Change in volume per atom and distance to the site's neighbours in a set of point defects in crystals that contain mercury

The values in the following table are change in volume per atom and distance to the site's neighbours for 7 point defects in crystals that contain mercury, all computed with PBE in GPAW 26.7.0.

```
crystal,crystal structure,defect,change in volume (%),mean distance to neighbours (Å)
Cd4Hg2Se3S3,P3m1,25% Ga,-0.82,2.51
ZnCdHgS3,P3m1,16.7% Ag,-0.73,2.52
ZnHgSeS,R3m,"14.3% Au, +3% biaxial strain in the (0001) plane",-0.48,2.57
Hg2PI,R3m,25% Se,1.75,2.78
Cd4HgTe5,R3m,"Sb-doped, cell of 30 atoms",2.04,3.05
Zn3Hg3TeSe5,P3m1,20% Bi,3.14,2.93
Hg2TeS,P-4m2,"25% Br, −0.5% biaxial strain in the (001) plane",3.96,3.06
```

In most pairs of crystals, the one with the larger change in volume per atom also has the larger distance to the site's neighbours. The tendency does not hold for Zn3Hg3TeSe5 with 20% Bi and Sb-doped Cd4HgTe5. Although Zn3Hg3TeSe5 with 20% Bi has the larger change in volume per atom, 3.14 % compared with 2.04 %, its distance to the site's neighbours of 2.93 Å is smaller than the 3.05 Å of Sb-doped Cd4HgTe5.